**Crystals that contain sulfur: maximum zone-centre phonon frequency without LO shift, density and volume per atom**

Calculations with PBE in GPAW provided the maximum zone-centre phonon frequency without LO shift, density and volume per atom for the 15 crystals that contain sulfur in the following table. The column of mean atomic mass derives from the chemical formula rather than from the calculations.

```
crystal        structure  max. phonon at Γ, no LO shift (cm⁻¹)  density (g/cm³)  mean atomic mass (u)  volume per atom (Å³)
Hg2SeS              R-3m                                174.14            9.228                128.05                  23.0
LuTaS2             P-6m2                                397.32            8.258                105.01                  21.1
GaAuSeS       I2_12_12_1                                315.64            6.585                 94.43                  23.8
Cd4TeSeS2           P3m1                                271.50            5.129                 90.04                  29.2
In3CuTe2S3         P-62m                                347.55            4.061                 84.38                  34.5
Cs2TaNbS6          Fm-3m                                432.57            5.056                 73.20                  24.0
GeSnS2              R-3m                                225.61            4.741                 63.86                  22.4
AlAgSeS       I2_12_12_1                                406.44            4.362                 61.47                  23.4
ZrS2            P4_2/nmc                                361.94            4.141                 51.78                  20.8
MgCdS2               R3m                                324.82            3.408                 50.21                  24.5
MoSO        half-Heusler                                386.12            5.671                 48.00                  14.1
Ba2ZnSO6           Fm-3m                                610.34            6.251                 46.81                  12.4
MnZnSO              P3m1                                423.50            4.163                 42.09                  16.8
ScCuSO              Pmm2                                439.55            4.329                 39.14                  15.0
LiAl5S8            F-43m                                458.67            2.584                 28.45                  18.3
```

Among these crystals, the highest maximum zone-centre phonon frequency without LO shift belongs to Ba2ZnSO6, at 610.34 cm⁻¹, and the lowest to Hg2SeS, at 174.14 cm⁻¹. On the whole, the maximum zone-centre phonon frequency without LO shift runs against the mean atomic mass, with a higher mean atomic mass usually accompanied by a lower maximum zone-centre phonon frequency without LO shift. For LuTaS2 and GeSnS2, the tendency is reversed. Although LuTaS2 has the higher mean atomic mass (105.01 u against 63.86 u), its maximum zone-centre phonon frequency without LO shift of 397.32 cm⁻¹ is higher than that of GeSnS2, 225.61 cm⁻¹. An exception of the same kind is Cs2TaNbS6 compared with MgCdS2. Here Cs2TaNbS6 has the higher mean atomic mass (73.20 u against 50.21 u for MgCdS2), and its maximum zone-centre phonon frequency without LO shift is nevertheless higher (432.57 cm⁻¹ against 324.82 cm⁻¹). Split by whether they contain oxygen, the crystals give mean values of maximum zone-centre phonon frequency without LO shift of 464.88 cm⁻¹ for the 4 that do and 337.84 cm⁻¹ for those that do not. Slightly too low densities are typical of PBE, since it usually gives volumes slightly larger than measured.